## Calculated effective electron mass and minimum direct gap of crystals that contain selenium

For 10 crystals that contain selenium, the effective electron mass and minimum direct gap were calculated with PBE, using SIESTA. The table collects the results. The geometries are those obtained by relaxing each crystal with r2SCAN. The mean atomic mass is not a calculated result. It follows directly from the formula.

```
crystal,structure,electron mass (mₑ),minimum direct gap (eV),mean atomic mass (u)
NaHSeO4,P2_1/c,0.6,3.726,24
Mg3Zn3SeS5,P3m1,0.2,2.092,42
K2SeBr6,Fm-3m,0.3,1.869,71
Zn2CdSe3,P3m1,0.1,0.964,80
Sc2GeTe2Se2,I-4m2,0.5,0.507,82
SrMoSe4,I4_1/a,0.8,0.439,83
Zn2TeSe,Pm,0.1,1.162,84
Zn5Te4Se,R3m,0.1,0.917,92
Cd2HgSeS2,Cm,0.1,0.511,95
TaNbSe5,Pmm2,1.1,0.687,96
```

The minimum direct gap ranges from 0.439 eV for SrMoSe4 to 3.726 eV for NaHSeO4. The minimum direct gap and the mean atomic mass tend to move in opposite directions: a larger minimum direct gap usually comes with a lower mean atomic mass. Zn5Te4Se and Sc2GeTe2Se2 go against the tendency. With 0.917 eV against 0.507 eV, the minimum direct gap of Zn5Te4Se is larger, while its mean atomic mass, 92 u, is higher than that of Sc2GeTe2Se2, 82 u.